The table below lists bulk modulus, shear modulus, Poisson's ratio and band gap for 12 crystals that contain hydrogen, all calculated with PBEsol in VASP.

```
crystal,bulk modulus (GPa),shear modulus (GPa),Poisson's ratio,band gap (eV)
NaHO (Pbcm),41,19.7,0.291,3.4
K4HBr3 (Pm-3m),15,8.4,0.267,3.3
SrCaH4 (Pmc2_1),45,30.0,0.229,2.8
KNa3H4 (Pm-3m),21,16.4,0.189,2.8
Na2HI (P4/mmm),17,10.3,0.253,2.7
K2PtH4 (I4/mmm),17,8.7,0.286,2.6
Rb2PtH4 (I4/mmm),16,7.1,0.304,2.5
Sr2FeH6 (Fm-3m),55,35.2,0.235,1.2
Ca3Ga3GeSn2H3 (R3),50,35.9,0.210,0.3
Ti3NbH8 (Pm-3m),160,9.1,0.472,0.0
SrGa2H2 (P-3m1),51,47.1,0.145,0.0
VSnH (P-6m2),135,70.5,0.277,0.0
```

Mean band gap: 3.0 eV for the 3 crystals that contain sodium, 1.4 eV for all the others. By and large, the bulk modulus is lower for crystals whose band gap is larger. Compare NaHO with Rb2PtH4: NaHO has the larger band gap, 3.4 eV against 2.5 eV, while its bulk modulus of 41 GPa is higher than the 16 GPa of Rb2PtH4.

As a rule, PBEsol underestimates band gaps compared with measurement.